I used the unnamed code with PBEsol to calculate the Debye temperature and mean nearest-neighbour distance of the 12 crystals that contain lithium in this table.

| crystal | elastic Debye temperature (K) | mean nearest-neighbour distance (Å) |
|---|---|---|
| Li2NbVO6 (R-3) | 754.12 | 1.90 |
| Li6AsPO8 (Pm) | 574.24 | 1.74 |
| Li4TaV2BiO12 (R3) | 459.99 | 1.87 |
| NaLiNb2O6 (R3) | 433.51 | 1.96 |
| LiAlS2 (I-42d) | 395.17 | 2.30 |
| LiLaSi (P6_3/mmc) | 367.38 | 2.81 |
| Li4AsH (I4_1/a) | 323.04 | 1.97 |
| KLiO (I4/mmm) | 295.74 | 2.09 |
| LiPt5 (P6/mmm) | 286.58 | 2.70 |
| LiScCo4Se8 (F-43m) | 265.65 | 2.39 |
| LiAu2 (CdI2 type) | 191.04 | 2.68 |
| Li2GeSe3 (Cm) | 154.42 | 2.35 |

Of all entries, LiLaSi comes out with the largest mean nearest-neighbour distance (2.81 Å). The smallest mean nearest-neighbour distance is that of Li6AsPO8, at 1.74 Å. On the whole, the Debye temperature is lower where the mean nearest-neighbour distance is larger. One pair that does not fit is LiLaSi (mean nearest-neighbour distance 2.81 Å, Debye temperature 367.38 K) and Li2GeSe3 (mean nearest-neighbour distance 2.35 Å, Debye temperature 154.42 K). The mean nearest-neighbour distance of LiLaSi is larger, and still its Debye temperature is higher. Li2NbVO6 and Li4TaV2BiO12 have nearly the same mean nearest-neighbour distance (1.90 Å and 1.87 Å) but clearly different Debye temperatures: 754.12 K and 459.99 K.